Calculated electron–phonon coupling constant, density of states near the Fermi level and volume per atom of crystals that contain aluminium

Listed below are 12 crystals that contain aluminium together with their electron–phonon coupling constant, density of states near the Fermi level and volume per atom. Each value comes from a calculation with r2SCAN in the unnamed plane-wave code.

| crystal | structure | electron–phonon coupling λ | DOS within 0.2 eV of the Fermi level (states/eV per atom) | volume per atom (Å³) |
|---|---|---|---|---|
| TiAlNiCu | F-43m | 0.301 | 0.5 | 12.9 |
| Al3NiCu2 | P4/mmm | 0.257 | 0.2 | 12.5 |
| AlCu3 | P4/mmm | 0.287 | 0.3 | 12.1 |
| La3AlN | Pm-3m | 0.378 | 0.4 | 26.5 |
| Zr3Al | Cu3Au type | 0.445 | 0.7 | 20.9 |
| Al2Cu3Ag | P3m1 | 0.313 | 0.3 | 13.8 |
| TiAlCuRh | F-43m | 0.580 | 0.7 | 13.8 |
| Sc3AlN | Pm-3m | 0.190 | 0.5 | 17.1 |
| Ti2Al | P6_3/mmc | 0.471 | 1.0 | 16.5 |
| Ti2AlRu | P4/mmm | 0.513 | 0.9 | 15.1 |
| Ti2AlW | P4/mmm | 0.394 | 0.6 | 16.1 |
| Al3Cu | P4/mmm | 0.320 | 0.3 | 14.6 |

- The largest electron–phonon coupling constant in the table belongs to TiAlCuRh (0.580), and the smallest belongs to Sc3AlN (0.190).
- In most cases, a higher density of states near the Fermi level goes together with a larger electron–phonon coupling constant.
- One exception: Sc3AlN has a higher density of states near the Fermi level than Al2Cu3Ag (0.5 states/eV per atom against 0.3 states/eV per atom), while the electron–phonon coupling constant of Sc3AlN is smaller (0.190 against 0.313).
- The mean electron–phonon coupling constant is 0.452 for the 5 crystals that contain titanium, and 0.313 for all the others.